Listed here are 8 point defects in crystals that contain nitrogen with their change in volume per atom, density of states near the Fermi level and distance to the site's neighbours, calculated with r2SCAN in the unnamed plane-wave code.

```
crystal     crystal structure                      defect  change in volume (%)  DOS within 0.4 eV of the Fermi level (states/eV per atom)  mean distance to neighbours (Å)
Hf8CN4                   R-3m  As-doped, cell of 26 atoms                   4.5                                                       0.41                             2.47
MoN                  P6_3/mmc                    6.25% Lu                   1.6                                                       0.38                             2.28
HfN                 rock salt  Pd-doped, cell of 32 atoms                   1.1                                                       0.28                             2.44
Hf2CN                    C2/m   B-doped, cell of 32 atoms                   0.7                                                       0.21                             2.31
Zr2Hf4C3N3                 Cm                     8.33% B                   0.5                                                       0.20                             2.32
Zr3C2N                  P-31m   O-doped, cell of 36 atoms                  -0.3                                                       0.29                             2.39
TiMoN2                   C2/m   V-doped, cell of 32 atoms                  -0.8                                                       0.39                             2.09
TaMoN                  P4/nmm   V-doped, cell of 24 atoms                  -1.2                                                       0.29                             2.19
```

We find no clear link between the density of states near the Fermi level and the change in volume per atom here. Averaged over the 3 crystals that contain molybdenum, the density of states near the Fermi level is 0.35 states/eV per atom. The other crystals average 0.28 states/eV per atom. The density of states near the Fermi level ranges from 0.20 states/eV per atom for Zr2Hf4C3N3 with 8.33% B to 0.41 states/eV per atom for As-doped Hf8CN4.